**Computed density, minimum optical phonon frequency and Young's modulus of selected crystals that contain scandium**

The table lists the density, minimum optical phonon frequency and Young's modulus of 9 crystals that contain scandium, calculated with GFN1-xTB in tblite.

| crystal | density (g/cm³) | min. optical phonon at Γ (cm⁻¹) | Young's modulus (GPa) |
|---|---|---|---|
| ScTi3C4 (Cmmm) | 4.898 | 187.08 | 284.3 |
| ScGa3N4 (Pm-3m) | 6.587 | 104.53 | 206.3 |
| ScGa5N6 (R3) | 5.385 | 84.09 | 110.8 |
| Sc2Ga5InN8 (P-42m) | 5.790 | 66.75 | 106.2 |
| ScGa4InN6 (Cm) | 5.739 | 67.52 | 96.6 |
| ScIn6BN8 (P-42m) | 6.364 | 69.81 | 94.8 |
| ScGa3In4N8 (Pm) | 6.240 | 39.03 | 81.2 |
| ScIn5N6 (Cm) | 6.721 | 60.05 | 80.4 |
| ScIn5N6 (P31m) | 6.665 | 72.11 | 73.2 |

With 284.3 GPa, ScTi3C4 shows the highest Young's modulus of the crystals listed, whereas ScIn5N6 (P31m) shows the lowest Young's modulus, 73.2 GPa. The data show a tendency for the density to be lower in crystals whose Young's modulus is higher.

The tendency does not hold for ScGa3N4 relative to ScGa4InN6: with 206.3 GPa against 96.6 GPa, ScGa3N4 has the higher Young's modulus, but its density of 6.587 g/cm³ is higher than that of ScGa4InN6, 5.739 g/cm³. The mean Young's modulus is 88.7 GPa among the 6 crystals that contain indium and 200.5 GPa among the remainder.